Crystals that contain zirconium: volume per atom, Fermi velocity and density

This table contains 9 crystals that contain zirconium together with their volume per atom, Fermi velocity and density, each calculated with revPBE as implemented in SIESTA.

| crystal | volume per atom (Å³) | mean Fermi velocity (×10⁵ m/s) | density (g/cm³) |
|---|---|---|---|
| Zr3Cu (Cu3Au type) | 20.466 | 2.726 | 6.840 |
| Zr2ZnPt (P4mm) | 19.057 | 4.064 | 9.648 |
| ZrCu (R-3m) | 18.441 | 3.848 | 6.968 |
| ZrIr (CsCl type) | 18.108 | 5.841 | 12.996 |
| ZrRu (CsCl type) | 17.739 | 5.839 | 9.000 |
| ZrNiSi2 (P4/mmm) | 14.805 | 4.717 | 5.779 |
| ZrC (rock salt) | 13.212 | 5.666 | 6.488 |
| ZrN (rock salt) | 12.305 | 10.055 | 7.100 |
| ZrHfN2 (P4/mmm) | 12.128 | 9.807 | 10.191 |

ZrN has the highest Fermi velocity of all entries, 10.055 ×10⁵ m/s, while Zr3Cu has the lowest Fermi velocity, 2.726 ×10⁵ m/s. A higher Fermi velocity is mostly accompanied by a smaller volume per atom in this table. Compared with ZrNiSi2, ZrIr has a higher Fermi velocity (5.841 ×10⁵ m/s against 4.717 ×10⁵ m/s) and nevertheless a larger volume per atom (18.108 Å³ against 14.805 Å³).

Volumes calculated with revPBE tend to exceed measured values slightly, so the densities are slightly underestimated.